# Calculated values of change in volume per atom and distance to the site's neighbours for point defects in crystals that contain copper

We report the change in volume per atom and distance to the site's neighbours of 8 point defects in crystals that contain copper. Each value was calculated with r2SCAN+SOC, as implemented in the unnamed code.

\begin{tabular}{lrrrr}
\hline
crystal & crystal structure & defect & change in volume (\%) & mean distance to neighbours (Å) \\
\hline
Cu3PSe4 & Pmn2\_1 & 16.7\% Hg & 5.8 & 2.700 \\
Cu2ZnSnSe4 & I-42m & Bi-doped, cell of 40 atoms & 4.0 & 2.879 \\
Cu2HgSiTe4 & I-42m & Sb-doped, cell of 40 atoms & 2.2 & 2.865 \\
Cu3Pd & Cu3Au type & 3.7\% Au & 1.5 & 2.666 \\
Cu2Sb & P4/nmm & 25\% Pb & 1.2 & 2.805 \\
ZnCu2GeSe4 & I-42m & Al-doped, cell of 32 atoms & 1.0 & 2.415 \\
Cu3Au & Cu3Au type & In-doped, cell of 32 atoms & 0.8 & 2.669 \\
Cu2S & Cmcm & P-doped, cell of 24 atoms & -0.1 & 2.219 \\
\hline
\end{tabular}

- A larger distance to the site's neighbours is, in most cases, accompanied by a larger change in volume per atom.
- Compared with Cu3PSe4 with 16.7% Hg, Sb-doped Cu2HgSiTe4 has a larger distance to the site's neighbours (2.865 Å against 2.700 Å) but a smaller change in volume per atom (2.2 % against 5.8 %), contrary to the trend.
- Values of the distance to the site's neighbours lie between 2.219 Å, for P-doped Cu2S, and 2.879 Å, for Bi-doped Cu2ZnSnSe4.